# Gap between filled and empty levels and maximum atomic spin moment for a set of point defects in crystals that contain tellurium

For each of 9 point defects in crystals that contain tellurium, the table lists the gap between filled and empty levels and maximum atomic spin moment. These are computed values, obtained with r2SCAN+rVV10 as implemented in the unnamed code.

| crystal | crystal structure | defect | gap between filled and empty levels (eV) | max. spin moment of an atom (μB) |
|---|---|---|---|---|
| GeTe | R3m | 12.5% Cr | 0.000 | 3.9 |
| CdTe | P3_121 | Mn-doped, cell of 24 atoms | 0.601 | 4.5 |
| MoTe2 | P6_3/mmc | La-doped, cell of 24 atoms | 0.000 | 0.6 |
| Sb2Te3 | R-3m | close pair of Nb dopants, cell of 35 atoms | 0.091 | 0.8 |
| MgTe | wurtzite | Si-doped, cell of 36 atoms | 0.000 | 0.7 |
| HgTe | zinc blende | Mn-doped, cell of 32 atoms | 0.000 | 4.5 |
| ZnTe | wurtzite | 12.5% Fe | 0.633 | 3.4 |
| Te6Br2O11 | Cmcm | S-doped, cell of 38 atoms | 0.628 | 0.7 |
| MgMnTeO6 | P312 | Te interstitial, cell of 28 atoms | 0.165 | 2.3 |

For this set of crystals, the maximum atomic spin moment and the gap between filled and empty levels appear to vary independently of each other.